### Table of crystals of space group P-4m2 with elastic constant C33, entropy at 298 K and minimum optical phonon frequency

Here are 19 crystals of space group P-4m2 with their elastic constant C33, entropy at 298 K and minimum optical phonon frequency. These values come from PET-OMAD-S calculations run in UPET.

```
crystal	C33 (GPa)	entropy at 298 K (J/(K·mol of atoms))	min. optical phonon at Γ (cm⁻¹)
MgCd3Te4	48	45.5	31
MgZnTe2	57	40.2	52
In2SbAs	64	41.9	44
Zn4Te3Se	70	40.0	47
Al3GaSb4	74	34.4	54
GaIn3As4	76	38.3	44
ZnCd3S4	81	34.7	46
In4AsP3	87	33.9	52
Al2SbP	96	27.5	93
AlIn3P4	96	29.6	60
AlGa2InP4	111	27.3	62
BeHgS2	114	28.9	66
Al4AsP3	115	23.2	89
Y3GaN4	118	21.6	91
Si5Ge3	125	24.5	86
Ga2AsN	178	25.6	109
AlBP2	217	16.6	168
TiAlN2	269	14.5	268
GaBN2	492	10.2	328
```

- On the whole, minimum optical phonon frequency and entropy at 298 K move in opposite directions here. Where the minimum optical phonon frequency is higher, the entropy at 298 K is usually lower.
- For Al2SbP and Si5Ge3, the minimum optical phonon frequency is 93 cm⁻¹ and 86 cm⁻¹, and the entropy at 298 K is 27.5 J/(K·mol of atoms) and 24.5 J/(K·mol of atoms). Here the crystal with the higher minimum optical phonon frequency has the higher entropy at 298 K, against the tendency.
- Of all the entries, MgCd3Te4 has the lowest minimum optical phonon frequency (31 cm⁻¹), while GaBN2 has the highest (328 cm⁻¹).